### Crystals that contain arsenic, calculated volume per atom and effective hole mass

Below are the volume per atom and effective hole mass of 11 crystals that contain arsenic, as calculated using PBEsol in VASP.

\begin{tabular}{lrr}
\hline
crystal & volume per atom (Å³) & hole mass (mₑ) \\
\hline
AlGa3AsP3 (R3m) & 20.8 & 0.228 \\
Co4Sb3AsS4 (R3) & 15.4 & 0.492 \\
Al6BiSbAs4 (C222) & 25.3 & 0.169 \\
Al7InSb2As2P4 (Cm) & 23.7 & 0.260 \\
Sc2AsN (P3m1) & 19.7 & 2.758 \\
Lu3AsSe3 (R3m) & 22.8 & 0.439 \\
Tl2BiAsCl8 (Immm) & 31.9 & 0.501 \\
Ca2Mg2As2IBr (Pmm2) & 33.9 & 1.745 \\
Al4GaAs5 (Imm2) & 22.9 & 0.202 \\
Al8AsP7 (R3) & 18.9 & 0.296 \\
B4Sb2AsP (R3m) & 15.2 & 0.234 \\
\hline
\end{tabular}

Of the crystals listed, Ca2Mg2As2IBr has the largest volume per atom (33.9 Å³) and B4Sb2AsP the smallest (15.2 Å³). Comparing volume per atom with effective hole mass across the table shows no obvious pattern.

These results say nothing about whether every crystal listed can be synthesised. Some are known only from calculation.